This table reports the band gaps of 14 crystals of three elements, calculated with rVV10 using Quantum ESPRESSO. The geometries used here come from an earlier relaxation with PBE+D3(BJ). The column of mean atomic masses is derived from the formulas rather than computed.

| crystal | band gap (eV) | mean atomic mass (u) |
|---|---|---|
| ScB3N4 (P-6m2) | 0.000 | 17 |
| TiSnS4 (P3m1) | 0.371 | 49 |
| ZrSnS4 (P3m1) | 0.845 | 56 |
| LiTi3Se6 (P-3m1) | 0.000 | 62 |
| Ga4Se3S (P3m1) | 0.832 | 68 |
| HfSnS4 (P3m1) | 0.945 | 71 |
| Mo2Se3S (P3m1) | 0.616 | 77 |
| TiTeSe (P3m1) | 0.000 | 85 |
| W4SeS7 (Pm) | 0.797 | 87 |
| WSeS (R3m) | 0.788 | 98 |
| W2Se3S (P3m1) | 0.758 | 106 |
| GaInTe2 (P-6m2) | 0.000 | 110 |
| Mg2PbI6 (R3m) | 2.319 | 113 |
| WTeS (R3m) | 0.455 | 114 |

Here the mean atomic mass and the band gap appear to be largely unrelated.